Calculated values for crystals of space group C2/c: density and mean nearest-neighbour distance

Here we turn to 19 crystals of space group C2/c. Their density and mean nearest-neighbour distance, as listed in the table, come from calculations with PET-MAD-S 1.6 performed in UPET 0.3.1. As for the mean atomic mass, it follows from the formula alone and is not a product of the calculations.

| crystal | mean atomic mass (u) | density (g/cm³) | mean nearest-neighbour distance (Å) |
|---|---|---|---|
| CuAu2 | 152 | 16.0 | 2.727 |
| Ru2Mo | 99 | 11.6 | 2.659 |
| TiTaNbN3 | 61 | 9.8 | 2.131 |
| BiO2 | 80 | 9.4 | 2.113 |
| Ta2O5 | 63 | 8.8 | 1.891 |
| Ni5Ge3 | 64 | 8.8 | 2.363 |
| TiNb2N3 | 46 | 7.4 | 2.136 |
| NaBiO2 | 66 | 7.1 | 2.180 |
| Li2PbO3 | 45 | 7.0 | 2.147 |
| ScGaInN3 | 45 | 6.8 | 2.160 |
| Li2HfO3 | 40 | 6.7 | 2.057 |
| VAg3O4 | 55 | 6.3 | 1.913 |
| Sn3TeSe2 | 107 | 6.1 | 2.995 |
| Sc3InN4 | 38 | 5.4 | 2.234 |
| Nb2O2F3 | 39 | 5.1 | 2.009 |
| BaSe2 | 98 | 4.9 | 2.702 |
| Sc2AlN3 | 26 | 4.2 | 2.112 |
| Li2ZrO3 | 26 | 4.2 | 2.069 |
| Na4B2O5 | 18 | 2.6 | 1.714 |

No crystal in the table exceeds Sn3TeSe2 in mean nearest-neighbour distance (2.995 Å), and none falls below Na4B2O5 (1.714 Å). Where the mean atomic mass is higher, the mean nearest-neighbour distance is usually larger too. The tendency is not without exceptions. Thus Ta2O5 has a higher mean atomic mass than Sc3InN4 (63 u against 38 u), yet its mean nearest-neighbour distance is smaller: 1.891 Å compared with 2.234 Å. In the case of BiO2 and ScGaInN3, the trend fails as well. With 80 u, the mean atomic mass of BiO2 is higher than that of ScGaInN3 (45 u), whereas the mean nearest-neighbour distance of BiO2, at 2.113 Å, is smaller than the 2.160 Å of ScGaInN3.